### Crystals that contain oxygen: mean nearest-neighbour distance, formation energy and density

What follows are the calculated mean nearest-neighbour distance, formation energy and density of 9 crystals that contain oxygen. The method was SevenNet-0, and the program was SevenNet. Unlike the other columns, the mean atomic mass is not a calculated value. It is read off the formula.

```
crystal         structure  mean nearest-neighbour distance (Å)  formation energy (eV/atom)  mean atomic mass (u)  density (g/cm³)
AgPbOF             P4/nmm                               2.5143                       -0.95                    88            8.933
Na4IrO4              I4/m                               2.1070                       -1.29                    39            4.512
AlAuO3               C2/c                               1.9679                       -1.35                    54            7.798
Sr2RuO4            I4/mmm                               2.1374                       -2.11                    49            5.721
HfNbSnPbO6          F-43m                               2.2207                       -2.21                    69            8.164
Zr2SiGeO8            Pmmm                               1.9358                       -2.54                    34            5.050
Li2SiO3            Cmc2_1                               1.7400                       -2.56                    15            2.442
Ba3Mg2ZnB3O9F3         R3                               1.7679                       -2.86                    36            4.265
Y2Ti2O7             Fd-3m                               2.0377                       -3.36                    35            4.843
```

Crystals with a higher formation energy tend to have a higher mean atomic mass as well. Compare Na4IrO4 with HfNbSnPbO6. The formation energy is -1.29 eV/atom for Na4IrO4 and -2.21 eV/atom for HfNbSnPbO6. The mean atomic mass is 39 u for Na4IrO4 and 69 u for HfNbSnPbO6. So Na4IrO4 has the higher formation energy but the lower mean atomic mass. Of all the crystals here, AgPbOF has the highest formation energy, at -0.95 eV/atom. Y2Ti2O7 has the lowest, at -3.36 eV/atom.